**Comparing Young's modulus, density, Debye temperature and lattice parameter a across crystals with the rock-salt structure that contain selenium**

Here we look at 7 crystals with the rock-salt structure that contain selenium. Their Young's modulus, density, Debye temperature and lattice parameter a were calculated with PET-OMat-S, using UPET, and are given in the table.

| crystal | Young's modulus (GPa) | density (g/cm³) | elastic Debye temperature (K) | a (Å) |
|---|---|---|---|---|
| MgSe | 103.11 | 4.107 | 383 | 5.5074 |
| ScSe | 79.83 | 4.998 | 298 | 5.4816 |
| GeSe | 78.01 | 5.522 | 279 | 5.6706 |
| SnSe | 58.14 | 5.910 | 214 | 6.0567 |
| FeSe | 26.29 | 6.472 | 155 | 5.1721 |
| CdSe | 77.62 | 6.692 | 245 | 5.7484 |
| PbSe | 57.33 | 7.908 | 180 | 6.2175 |

The Young's modulus ranges from 26.29 GPa for FeSe up to 103.11 GPa for MgSe. If we sort the crystals by Young's modulus, they come out in exactly the same order as when we sort them by Debye temperature, with no exceptions. We can follow a single element down its group in GeSe 78.01 GPa, SnSe 58.14 GPa, PbSe 57.33 GPa. The Young's modulus decreases at each step.